Listed below are 9 crystals of three elements. For each, the mean nearest-neighbour distance, formation energy and maximum atomic spin moment were calculated with PBEsol, using VASP.

```
crystal   structure  mean nearest-neighbour distance (Å)  formation energy (eV/atom)  max. spin moment of an atom (μB)
TiCu2Au      P4/mmm                               2.6297                       -0.11                             0.341
TiNiO3          R3c                               1.8958                       -2.18                             1.355
CaLi9Co2     P6/mmm                               2.6239                        0.27                             1.322
VGe2Pb       P4/mmm                               2.5958                        0.52                             1.504
Nd2CuS4      I4/mmm                               2.4800                       -1.46                             2.939
Mn2CoPd      P4/mmm                               2.5186                        0.00                             3.440
Cr2MoO9        Cmmm                               1.8049                       -1.54                             0.073
Zr3CrN4       Pm-3m                               2.2420                       -1.57                             2.898
MnAlFe2     Heusler                               2.4252                       -0.22                             2.191
```

As a rule, a higher formation energy comes with a larger mean nearest-neighbour distance. The trend is clear but not strict. VGe2Pb and TiCu2Au form an exception. The formation energy of VGe2Pb is 0.52 eV/atom, against -0.11 eV/atom for TiCu2Au. The mean nearest-neighbour distance of VGe2Pb is 2.5958 Å, which is smaller than the 2.6297 Å of TiCu2Au. The highest formation energy in the table belongs to VGe2Pb, at 0.52 eV/atom. The lowest belongs to TiNiO3, at -2.18 eV/atom.